**The lattice parameter a and bulk modulus of crystals with the antifluorite structure**

For this comparison I took 10 crystals with the antifluorite structure and calculated their lattice parameter a and bulk modulus with PBE, using CP2K. I include the mean atomic mass for reference. It depends only on the formula.

| crystal | a (Å) | bulk modulus (GPa) | mean atomic mass (u) |
|---|---|---|---|
| Pt2Si | 5.740 | 210 | 139.41 |
| Pd2Si | 5.746 | 157 | 80.31 |
| Al2Pt | 5.944 | 130 | 83.01 |
| Ga2Pt | 6.020 | 110 | 111.51 |
| Zn2Pt | 5.984 | 104 | 108.61 |
| Al2Cu | 5.792 | 94 | 39.17 |
| In2Pt | 6.490 | 91 | 141.57 |
| Ga2Au | 6.203 | 71 | 112.14 |
| Mg2Si | 6.361 | 55 | 25.56 |
| Mg2Sn | 6.836 | 40 | 55.77 |

The lattice parameters a range from 5.740 Å for Pt2Si up to 6.836 Å for Mg2Sn. The lattice parameter a and the bulk modulus largely move against each other: the larger the one, the lower the other, as a rule.

The rule does not hold for Ga2Pt compared with Al2Cu. Its lattice parameter a is larger (6.020 Å versus 5.792 Å), but its bulk modulus is higher (110 GPa versus 94 GPa). Consider Al2Pt 5.944 Å, Ga2Pt 6.020 Å, In2Pt 6.490 Å. Each step swaps one element for the next one down its group, and each step brings a rise in lattice parameter a.